Listed here are 7 crystals of two elements together with their maximum zone-centre phonon frequency without LO shift, minimum optical phonon frequency, density and mean nearest-neighbour distance. The values come from PET-OMat-S calculations run in UPET 0.3.1.

```json
[
  {"crystal": "B6P (R-3m)", "max. phonon at Γ, no LO shift (cm⁻¹)": 1033.96, "min. optical phonon at Γ (cm⁻¹)": 332, "density (g/cm³)": 2.6, "mean nearest-neighbour distance (Å)": 1.77},
  {"crystal": "Zr2Ti3 (R-3m)", "max. phonon at Γ, no LO shift (cm⁻¹)": 182.23, "min. optical phonon at Γ (cm⁻¹)": -99, "density (g/cm³)": 5.6, "mean nearest-neighbour distance (Å)": 2.82},
  {"crystal": "Fe3Pd (P-6m2)", "max. phonon at Γ, no LO shift (cm⁻¹)": 277.85, "min. optical phonon at Γ (cm⁻¹)": 106, "density (g/cm³)": 9.8, "mean nearest-neighbour distance (Å)": 2.44},
  {"crystal": "In4Ni (Ccce)", "max. phonon at Γ, no LO shift (cm⁻¹)": 180.13, "min. optical phonon at Γ (cm⁻¹)": 21, "density (g/cm³)": 7.4, "mean nearest-neighbour distance (Å)": 2.70},
  {"crystal": "ZrSi (Cmmm)", "max. phonon at Γ, no LO shift (cm⁻¹)": 338.52, "min. optical phonon at Γ (cm⁻¹)": 123, "density (g/cm³)": 5.4, "mean nearest-neighbour distance (Å)": 2.74},
  {"crystal": "ScCr2 (P6_3/mmc)", "max. phonon at Γ, no LO shift (cm⁻¹)": 290.11, "min. optical phonon at Γ (cm⁻¹)": 114, "density (g/cm³)": 5.5, "mean nearest-neighbour distance (Å)": 2.63},
  {"crystal": "IrO2 (rutile)", "max. phonon at Γ, no LO shift (cm⁻¹)": 721.52, "min. optical phonon at Γ (cm⁻¹)": 166, "density (g/cm³)": 11.3, "mean nearest-neighbour distance (Å)": 1.98}
]
```

In most cases, a crystal whose minimum optical phonon frequency is higher also has a higher maximum zone-centre phonon frequency without LO shift. The trend does not hold for In4Ni and Zr2Ti3. Although In4Ni has a higher minimum optical phonon frequency (21 cm⁻¹ versus -99 cm⁻¹), its maximum zone-centre phonon frequency without LO shift is lower, at 180.13 cm⁻¹ compared with 182.23 cm⁻¹. The phonon frequencies below follow the usual convention, in which an imaginary frequency is written as a negative number. Any such value means the structure is not stable in this form.